Results for crystals that contain platinum: transverse speed of sound, longitudinal speed of sound and elastic constant C44

This table holds calculated values of the transverse speed of sound, longitudinal speed of sound and elastic constant C44 for 13 crystals that contain platinum, obtained with r2SCAN in VASP 6.6.1.

| crystal | structure | transverse speed of sound (km/s) | longitudinal speed of sound (km/s) | C44 (GPa) |
|---|---|---|---|---|
| K2PtCl4 | P4/mmm | 1.643 | 2.86 | 8.24 |
| PtIrSi | half-Heusler | 2.546 | 5.06 | 67.38 |
| NiPt2Sn | P4/mmm | 2.245 | 4.51 | 78.57 |
| PtS | P4_2/mmc | 1.877 | 4.36 | 29.09 |
| HfPt | CsCl type | 1.455 | 3.78 | 49.02 |
| CdPt3 | Cu3Au type | 1.791 | 4.01 | 76.89 |
| Cs2PtF6 | Fm-3m | 1.210 | 2.34 | 7.88 |
| ThPt3 | Cu3Au type | 1.607 | 3.73 | 41.91 |
| HfPtGe | half-Heusler | 2.310 | 4.48 | 86.39 |
| PtSe | P4_2/mmc | 1.548 | 3.81 | 18.47 |
| ZrPtGe | half-Heusler | 2.557 | 4.93 | 79.91 |
| PtTe2 | Pa-3 | 1.686 | 3.69 | 28.79 |
| Rb2PtCl6 | Fm-3m | 1.532 | 2.69 | 10.88 |

The longitudinal speed of sound is highest for PtIrSi, at 5.06 km/s, and lowest for Cs2PtF6, at 2.34 km/s. On the whole, the longitudinal speed of sound rises with the transverse speed of sound, with some exceptions.

The tendency does not hold for K2PtCl4 and HfPt. With 1.643 km/s against 1.455 km/s, K2PtCl4 has the higher transverse speed of sound, yet its longitudinal speed of sound is lower: 2.86 km/s against 3.78 km/s. The transverse speed of sound hardly separates PtSe (1.548 km/s) from Rb2PtCl6 (1.532 km/s), yet their longitudinal speed of sound does: 3.81 km/s against 2.69 km/s.